Below are 6 crystals of three elements with their bulk modulus, density and Young's modulus. All values come from SevenNet-l3i5 calculations run in SevenNet 0.13.0.

```
crystal    structure  bulk modulus (GPa)  density (g/cm³)  Young's modulus (GPa)
BaRuBi2       I4/mmm               44.71            8.392                     41
Au3Pd3Sn2       Pmm2              113.92           13.244                     39
Fe2Si3Ge        I4mm              147.41            5.721                    143
Mn3Co4Ni        Amm2              194.71            9.041                    271
Cu3Si4O12       Im-3              223.88            5.070                    346
TiMnN2      P6_3/mmc              253.73            6.080                    240
```

Across the table the bulk modulus ranges from 44.71 GPa for BaRuBi2 to 253.73 GPa for TiMnN2. Crystals with a higher Young's modulus mostly have a higher bulk modulus as well. An exception appears with BaRuBi2, whose Young's modulus of 41 GPa exceeds that of Au3Pd3Sn2 (39 GPa). Its bulk modulus, 44.71 GPa, is nevertheless lower than that of Au3Pd3Sn2, 113.92 GPa.